This table holds calculated values of the maximum shift of a host atom, outward shift of the neighbours and density of states near the Fermi level for 11 point defects in crystals that contain nitrogen, obtained with r2SCAN in the unnamed plane-wave code.

| crystal | crystal structure | defect | max. shift of a host atom (Å) | mean outward shift of neighbours (Å) | DOS within 0.4 eV of the Fermi level (states/eV per atom) |
|---|---|---|---|---|---|
| TaNbN2 | Amm2 | Nb-on-Ta antisite, +3% biaxial strain in the (11-20) plane, cell of 32 atoms | 0.02 | 0.018 | 0.2 |
| AlInSbN | P3m1 | In-on-Sb antisite, cell of 36 atoms | 0.10 | 0.039 | 0.2 |
| NbN | WC type | Nb vacancy, −0.8% biaxial strain in the (0001) plane, cell of 35 atoms | 0.16 | 0.108 | 0.2 |
| Hf3CN2 | I4/mmm | N-on-C antisite, cell of 30 atoms | 0.02 | 0.016 | 0.2 |
| ScN | rock salt | Sc vacancy, cell of 31 atoms | 0.13 | 0.129 | 0.3 |
| Zr4CN3 | P4/mmm | Zr vacancy (site 3 of 3), +2.4% biaxial strain in the (001) plane, cell of 31 atoms | 0.12 | 0.102 | 0.3 |
| Zr2HfTi2N5 | Cm | Zr vacancy (site 2 of 2), cell of 29 atoms | 0.21 | 0.071 | 0.3 |
| TaMoN2 | P-3m1 | Mo-on-Ta antisite (site 1 of 2), cell of 32 atoms | 0.11 | 0.009 | 0.4 |
| Zr3Ti4N7 | C2/m | N vacancy (site 4 of 4), cell of 41 atoms | 0.09 | 0.043 | 0.4 |
| ZrTi4N5 | C2/m | N vacancy (next to 6 Ti), cell of 29 atoms | 0.11 | 0.103 | 0.4 |
| Ti2N | P4_2/mnm | Ti vacancy, cell of 23 atoms | 0.11 | 0.029 | 0.6 |

Crystals with a larger maximum shift of a host atom tend to have a larger outward shift of the neighbours as well, though the relation is not strict. The Mo-on-Ta antisite in TaMoN2 and the N vacancy in Zr3Ti4N7 go against this tendency: the Mo-on-Ta antisite in TaMoN2 has the larger maximum shift of a host atom (0.11 Å against 0.09 Å), yet its outward shift of the neighbours is smaller (0.009 Å against 0.043 Å). Another exception appears with the Zr vacancy in Zr2HfTi2N5 and the Sc vacancy in ScN. The maximum shift of a host atom of the Zr vacancy in Zr2HfTi2N5 is larger, 0.21 Å compared with 0.13 Å for the Sc vacancy in ScN, but its outward shift of the neighbours (0.071 Å) is smaller than that of the Sc vacancy in ScN (0.129 Å).